This table collects 7 crystals of the NiAs type. Their lattice parameter c, density of states near the Fermi level and density were calculated with VASP 6.6.1 at the r2SCAN+rVV10 level.

| crystal | c (Å) | DOS within 0.2 eV of the Fermi level (states/eV per atom) | density (g/cm³) |
|---|---|---|---|
| NiSb | 5.109 | 0.4 | 8.828 |
| NiBi | 5.225 | 0.6 | 11.664 |
| BS | 5.413 | 0.2 | 3.286 |
| NiS | 5.199 | 0.6 | 5.782 |
| BAs | 5.489 | 0.3 | 5.745 |
| NiSe | 5.239 | 0.6 | 7.588 |
| ScS | 6.369 | 0.5 | 3.564 |

Among the crystals in the table, NiBi has the highest density at 11.664 g/cm³, and BS has the lowest at 3.286 g/cm³. Crystals with a larger lattice parameter c tend to have a lower density, though not in every case. The trend does not hold for NiBi and NiSb. NiBi has a larger lattice parameter c than NiSb (5.225 Å and 5.109 Å). Its density of 11.664 g/cm³ is still higher than the 8.828 g/cm³ of NiSb. With a lattice parameter c of 5.225 Å for NiBi and 5.199 Å for NiS, the two are almost equal in lattice parameter c. Their density values, 11.664 g/cm³ and 5.782 g/cm³, are not. The mean density is 8.466 g/cm³ for the 4 crystals that contain nickel and 4.198 g/cm³ for all the others.